Crystals of three elements: calculated bulk modulus, longitudinal speed of sound and transverse speed of sound

This table covers 11 crystals of three elements. The columns give bulk modulus, longitudinal speed of sound and transverse speed of sound, calculated with PET-OMat-S using UPET 0.3.1. The mean atomic mass is not a result of the calculations. It follows from the formula.

```json
[
  {"crystal": "Ag2SiTe3", "structure": "Cmc2_1", "bulk modulus (GPa)": 38, "mean atomic mass (u)": 104.4, "longitudinal speed of sound (km/s)": 3.15, "transverse speed of sound (km/s)": 1.52},
  {"crystal": "Pb7Se3S4", "structure": "R3m", "bulk modulus (GPa)": 48, "mean atomic mass (u)": 129.7, "longitudinal speed of sound (km/s)": 3.25, "transverse speed of sound (km/s)": 1.80},
  {"crystal": "CaCdSn2", "structure": "P4/mmm", "bulk modulus (GPa)": 41, "mean atomic mass (u)": 97.5, "longitudinal speed of sound (km/s)": 3.30, "transverse speed of sound (km/s)": 1.78},
  {"crystal": "NiPtTe2", "structure": "P-3m1", "bulk modulus (GPa)": 103, "mean atomic mass (u)": 127.2, "longitudinal speed of sound (km/s)": 3.63, "transverse speed of sound (km/s)": 1.57},
  {"crystal": "Fe2Ni3Pt3", "structure": "Pmm2", "bulk modulus (GPa)": 144, "mean atomic mass (u)": 109.1, "longitudinal speed of sound (km/s)": 4.32, "transverse speed of sound (km/s)": 2.48},
  {"crystal": "Co3RhRu", "structure": "Cm", "bulk modulus (GPa)": 109, "mean atomic mass (u)": 76.2, "longitudinal speed of sound (km/s)": 4.92, "transverse speed of sound (km/s)": 3.23},
  {"crystal": "TaNbSi2", "structure": "P4/mmm", "bulk modulus (GPa)": 145, "mean atomic mass (u)": 82.5, "longitudinal speed of sound (km/s)": 5.02, "transverse speed of sound (km/s)": 2.30},
  {"crystal": "AlNiCu", "structure": "Imm2", "bulk modulus (GPa)": 148, "mean atomic mass (u)": 49.7, "longitudinal speed of sound (km/s)": 5.49, "transverse speed of sound (km/s)": 2.53},
  {"crystal": "TaFeO4", "structure": "P2_1/c", "bulk modulus (GPa)": 192, "mean atomic mass (u)": 50.1, "longitudinal speed of sound (km/s)": 6.21, "transverse speed of sound (km/s)": 2.99},
  {"crystal": "HfTi7Si8", "structure": "Pm", "bulk modulus (GPa)": 145, "mean atomic mass (u)": 46.1, "longitudinal speed of sound (km/s)": 7.30, "transverse speed of sound (km/s)": 4.28},
  {"crystal": "Sc5RuN6", "structure": "P-3m1", "bulk modulus (GPa)": 208, "mean atomic mass (u)": 34.2, "longitudinal speed of sound (km/s)": 8.39, "transverse speed of sound (km/s)": 4.69}
]
```

Of all entries, Sc5RuN6 has the highest longitudinal speed of sound (8.39 km/s). Ag2SiTe3 has the lowest (3.15 km/s). Where the bulk modulus is higher, the longitudinal speed of sound is usually higher too. One exception involves AlNiCu and HfTi7Si8. Of the two, AlNiCu has the higher bulk modulus, 148 GPa to 145 GPa. Its longitudinal speed of sound, at 5.49 km/s, is lower than the 7.30 km/s of HfTi7Si8.